### Crystals that contain gallium: density of states at the Fermi level and net spin moment per atom

The following table contains the density of states at the Fermi level and net spin moment per atom of 10 crystals that contain gallium. None of the values are measured. They were obtained from calculations with PBEsol in VASP.

```
crystal	DOS at the Fermi level (states/eV per atom)	net moment per atom (μB)
V3Ga (Pm-3n)	2.1	0.04
EuAlGa2Pt (Imm2)	0.7	1.37
Mn2AlGaGe2 (P4mm)	0.7	0.57
Gd2GaAu2Bi (P-6m2)	0.6	2.41
Gd2GaAu2P (P-6m2)	0.6	2.38
Gd2GaAu2As (P-6m2)	0.5	2.37
GaInCuO4 (R3m)	0.4	0.14
Gd2GaAu2Sb (P-6m2)	0.4	2.36
CsEuGa4H4 (P2/m)	0.4	0.67
La2TiGaO6 (P4/mmm)	0.3	0.07
```

The density of states at the Fermi level ranges from 0.3 states/eV per atom for La2TiGaO6 to 2.1 states/eV per atom for V3Ga. For the crystals listed, the net spin moment per atom and the density of states at the Fermi level appear to vary independently of each other. The series Gd2GaAu2P 0.6 states/eV per atom, Gd2GaAu2As 0.5 states/eV per atom, Gd2GaAu2Sb 0.4 states/eV per atom, Gd2GaAu2Bi 0.6 states/eV per atom differs only in one element, taken from successive rows of the same group, and its density of states at the Fermi level changes direction along the way.